## Density and formation energy for a set of crystals that contain indium

The density and formation energy given here for 10 crystals that contain indium are calculated values (SevenNet-0, SevenNet).

```
crystal,structure,density (g/cm³),formation energy (eV/atom)
NaInPCl,P-6m2,2.64,-0.48
Al2GaInN4,P3m1,5.00,-0.76
InCuSeS,I2_12_12_1,5.12,-0.47
In4As3P,Cm,5.18,-0.22
Zn2InAgTe4,I-42m,5.56,-0.40
Al2InN3,C2/m,5.71,-0.56
MgIn2Cd2SiO8,Cm,5.72,-1.79
In3BiO6,R3,7.65,-1.49
In2Cd3Ag3,Fmmm,8.88,-0.02
In2Ni3Au,I4mm,10.20,-0.06
```

The data give no indication of a systematic dependence of the density on the formation energy. The highest formation energy in the table is found for In2Cd3Ag3, with -0.02 eV/atom. The lowest formation energy is that of MgIn2Cd2SiO8, with -1.79 eV/atom.